This table holds effective hole mass, maximum zone-centre phonon frequency without LO shift and minimum direct gap of 8 crystals that contain sodium, each computed with PBE using the unnamed plane-wave code.

```
crystal      structure  hole mass (mₑ)  max. phonon at Γ, no LO shift (cm⁻¹)  minimum direct gap (eV)
Na4GeCS6            Cm            2.90                                   931                      1.4
Na4MgTe2Cl2     I4/mmm            0.54                                   284                      1.4
Na2AgBi3S6        C2/m            0.51                                   254                      1.4
K2Na2GeSe4        Fddd            0.99                                   273                      1.5
NaLuS2            R-3m            0.51                                   278                      3.3
NaZr2BiO6         Amm2            1.89                                   741                      3.8
K3Na2Br5        I4/mmm            1.50                                   155                      4.0
Na2SO4            Cmcm            3.78                                  1145                      5.1
```

The maximum zone-centre phonon frequency without LO shift and the effective hole mass tend to rise together, with some exceptions. NaLuS2 and K3Na2Br5 run against this: NaLuS2 has the higher maximum zone-centre phonon frequency without LO shift (278 cm⁻¹ against 155 cm⁻¹), yet its effective hole mass is smaller, 0.51 mₑ against 1.50 mₑ. The maximum zone-centre phonon frequency without LO shift spans 155 cm⁻¹ (K3Na2Br5) to 1145 cm⁻¹ (Na2SO4).